Computed maximum atomic spin moment and maximum gap near the Fermi level of point defects in crystals that contain nitrogen

What you see in the table are the maximum atomic spin moment and maximum gap near the Fermi level of 17 point defects in crystals that contain nitrogen, calculated with PBEsol using SIESTA. The crystal structures were relaxed beforehand with PBE, and these calculations start from those structures.

| crystal | crystal structure | defect | max. spin moment of an atom (μB) | max. gap near the Fermi level (eV) |
|---|---|---|---|---|
| Si2Ge3SnN8 | Pm | Ge vacancy (site 1 of 3), cell of 27 atoms | 0.96 | 1.09 |
| SiGeN2O | Cm | Si vacancy, cell of 29 atoms | 0.88 | 2.23 |
| Ge3N4 | P6_3/m | Ge vacancy, cell of 41 atoms | 0.79 | 1.13 |
| Si3Ge3N8 | Pm | Si vacancy (site 2 of 3), cell of 27 atoms | 0.76 | 2.23 |
| Si2GeN4 | P2_1/m | 6.25% C | 0.53 | 2.25 |
| Hf3Si3N8 | R3 | C-doped, cell of 28 atoms | 0.51 | 1.50 |
| Si3N4 | I-43d | Si-on-N antisite, cell of 28 atoms | 0.48 | 1.82 |
| ScAlN2 | Cm | 8.33% Sr | 0.46 | 2.78 |
| BN | – | 6.25% C, sheet | 0.45 | 3.42 |
| Zr3N2O3 | Cmc2_1 | 12.5% C | 0.44 | 1.81 |
| Zr3Hf3N4O6 | Cm | 12.5% C | 0.40 | 1.94 |
| Li16Nb2N8O | R-3 | N interstitial, cell of 28 atoms | 0.39 | 1.12 |
| AlN | wurtzite | Si-doped, cell of 36 atoms | 0.38 | 1.62 |
| Y2CBrN3 | Cmmm | Ge-doped, cell of 28 atoms | 0.32 | 0.67 |
| GaAlN2 | R-3m | 7.14% C | 0.23 | 1.69 |
| Ge2N2O | Cmc2_1 | 16.7% H | 0.20 | 1.48 |
| Mg2SiSnN4 | I-4 | Ga-doped, cell of 32 atoms | 0.10 | 2.21 |

The maximum gap near the Fermi level spans from 0.67 eV for Ge-doped Y2CBrN3 up to 3.42 eV for BN with 6.25% C. Knowing the maximum gap near the Fermi level of a crystal here doesn't let you guess its maximum atomic spin moment. There is no clear pattern between them.